Exercise: density and bulk modulus of crystals that contain phosphorus

The density and bulk modulus of 7 crystals that contain phosphorus are given below. These values come from calculations with PBEsol in the unnamed code.

| crystal | density (g/cm³) | bulk modulus (GPa) |
|---|---|---|
| ZnSnP2 (I-42d) | 4.6 | 73 |
| WP2 (Cmc2_1) | 9.4 | 202 |
| WP2 (C2/m) | 9.4 | 204 |
| RuP2 (Pnnm) | 6.3 | 205 |
| TaP (P-6m2) | 11.4 | 210 |
| TaP (I4_1md) | 11.4 | 218 |
| WP (Pnma) | 12.5 | 236 |

Of all the crystals, WP has the highest bulk modulus, with 236 GPa. At the other end stands ZnSnP2, with 73 GPa. Compare any two crystals in the table. In most cases, the one with the higher density also has the higher bulk modulus. WP2 (Cmc2_1) and RuP2 run against this tendency. Although WP2 (Cmc2_1) has the higher density (9.4 g/cm³, compared with 6.3 g/cm³ for RuP2), its bulk modulus of 202 GPa is lower than the 205 GPa of RuP2.